The table listed the mean nearest-neighbour distance and surface energy of 11 films that contain nickel, calculated with SevenNet-l3i5 in SevenNet 0.13.0.

```
crystal	crystal structure	film	mean nearest-neighbour distance (Å)	surface energy (J/m²)
TaAl2Ni(100)	I-4m2	7.5 Å	2.579	1.81
NiRu(110)	P4/mmm	10.9 Å	2.571	2.26
NiSb2(010)	Pnnm	9.6 Å	2.537	0.63
Ni3W2Si(10-10)	P6_3/mmc	12.3 Å	2.430	3.22
Ni2Pd(11-20)	CdI2 type	5.2 Å	2.410	1.84
TiNiGe(010)	Pnma	3.8 Å	2.393	1.53
NiPdSi2(100)	Pmn2_1	10.2 Å	2.316	1.43
CoNiSi4(100)	Pmmn	7.5 Å	2.316	1.38
Ni2SiGe(110)	Pmm2	4.6 Å	2.314	0.71
NaNiO2(100)	C2/m	7.5 Å	2.008	1.08
CoNiB(110)	Fmmm	5.3 Å	2.008	2.55
```

No clear relation between the surface energy and the mean nearest-neighbour distance appeared in this table. The highest surface energy was calculated for Ni3W2Si(10-10), at 3.22 J/m², and the lowest surface energy for NiSb2(010), at 0.63 J/m².